## Computed elastic constant C12, density and lattice parameter a, crystals with the hcp structure

This page collects elastic constant C12, density and lattice parameter a for 9 crystals with the hcp structure. All values come from PBEsol calculations in VASP.

| crystal | C12 (GPa) | density (g/cm³) | a (Å) |
|---|---|---|---|
| Rb | 2.9 | 1.6 | 4.9965 |
| K | 3.6 | 0.9 | 4.6079 |
| Sr | 10.8 | 2.8 | 4.1907 |
| Pb | 43.4 | 11.5 | 3.4420 |
| In | 41.1 | 7.4 | 3.3091 |
| Zr | 70.2 | 6.7 | 3.1846 |
| Au | 167.1 | 19.2 | 2.8571 |
| Ni | 166.6 | 9.4 | 2.4440 |
| Fe | 197.2 | 9.5 | 2.4272 |

The table places Fe at one end of the elastic constant C12 range, with 197.2 GPa, and Rb at the other, with 2.9 GPa. The table shows a tendency for lattice parameter a to fall where elastic constant C12 rises. One departure is seen for Pb, whose elastic constant C12 of 43.4 GPa is higher than the 41.1 GPa of In, while its lattice parameter a of 3.4420 Å is larger than the 3.3091 Å of In.